# Results for films that contain titanium: surface energy and ionisation energy

The table lists the surface energy and ionisation energy of 11 films that contain titanium. All values come from calculations with r2SCAN in VASP.

```
crystal,crystal structure,film,surface energy (J/m²),ionisation energy (eV)
SrCaTi2O6(100),I-42m,5.4 Å,1.02,5.82
TiRuTe(110),half-Heusler,8.6 Å,1.38,4.10
ZrHfTi2O8(100),Imm2,10.1 Å,1.08,7.41
Sr2TiSnO6(100),P4/mbm,11.3 Å,1.23,6.53
KLaTiO4(100),P4/nmm,7.6 Å,0.91,4.77
TiWO5(100),Pmn2_1,9.4 Å,0.85,6.84
TiZnO3(0001),R-3,4.6 Å,0.78,6.18
TiCoBi(110),half-Heusler,4.2 Å,1.36,4.20
TiSnS4(110),Imma,7.5 Å,0.37,6.39
TiSi(100),Pnma,6.5 Å,2.43,2.95
TiCoSb(110),half-Heusler,8.3 Å,1.90,4.42
```

A higher surface energy generally goes along with a lower ionisation energy in this table, although the trend is not strict. One exception involves ZrHfTi2O8(100) and TiZnO3(0001). The surface energy of ZrHfTi2O8(100) (1.08 J/m²) exceeds that of TiZnO3(0001) (0.78 J/m²), while its ionisation energy (7.41 eV) is higher than that of TiZnO3(0001) (6.18 eV).